Calculation results for crystals that contain oxygen, bulk modulus and longitudinal speed of sound

Calculations with GFN1-xTB in tblite gave the bulk modulus and longitudinal speed of sound of 19 crystals that contain oxygen. These values are collected in the table.

```
crystal            bulk modulus (GPa)  longitudinal speed of sound (km/s)
Ga6BiPO14 (R3m)                    90                               5.001
MgGa4CdO8 (F-43m)                  92                               4.900
MgZnGa4O8 (F-43m)                  96                               5.313
MgGa4CdO8 (R3m)                    98                               5.011
MgGa2O4 (spinel)                  105                               5.638
VGa3O7 (R3m)                      106                               5.415
Ga4SnO8 (C2/m)                    108                               5.288
Ga8GeSnO16 (P-1)                  109                               5.605
MgGa2O4 (R3m)                     111                               5.862
MgGa2O4 (Imma)                    120                               6.209
ScGa3O6 (R3)                      127                               5.678
ScGa3O6 (R-3)                     128                               5.356
Ru3PbO8 (C2/m)                    130                               5.269
ScGa3O6 (R32)                     132                               5.613
AlGa3O6 (R3)                      138                               5.649
TiRu3O8 (C2/m)                    157                               6.027
IrRu3O8 (C2/m)                    172                               5.703
IrRu3O8 (Cmmm)                    172                               5.730
RuO2 (Pa-3)                       184                               6.182
```

Where the longitudinal speed of sound is higher, the bulk modulus is mostly higher too. MgGa2O4 (spinel) is an exception. Its longitudinal speed of sound is higher than that of Ru3PbO8, 5.638 km/s against 5.269 km/s. Yet its bulk modulus is lower, 105 GPa against 130 GPa. Compare MgGa2O4 (Imma) and RuO2. Their longitudinal speed of sound is close, at 6.209 km/s and 6.182 km/s. Their bulk modulus is far apart, at 120 GPa and 184 GPa.